**Calculated change in volume per atom and maximum gap near the Fermi level of point defects in crystals that contain zirconium**

Listed below are 6 point defects in crystals that contain zirconium together with their change in volume per atom and maximum gap near the Fermi level. These values were obtained from calculations with PBEsol performed in the unnamed plane-wave code.

```
crystal    crystal structure                      defect  change in volume (%)  max. gap near the Fermi level (eV)
BaZrO3      cubic perovskite  Br-doped, cell of 40 atoms                   2.9                                3.05
ZrVF6                  Fm-3m  Mo-doped, cell of 32 atoms                   1.6                                0.40
LiZrAlPd               F-43m  Mg-doped, cell of 32 atoms                   1.3                                0.50
Zr3Ni3Sb4              I-43d  Au-doped, cell of 40 atoms                   1.6                                0.41
ZrO2                  Pca2_1                      25% Nb                  -1.7                                2.97
ZrSiC2                   R3m  Al-doped, cell of 28 atoms                   1.1                                1.10
```

Within this set of crystals, the maximum gap near the Fermi level and the change in volume per atom showed no clear connection. The change in volume per atom ranged from -1.7 % for ZrO2 with 25% Nb to 2.9 % for Br-doped BaZrO3.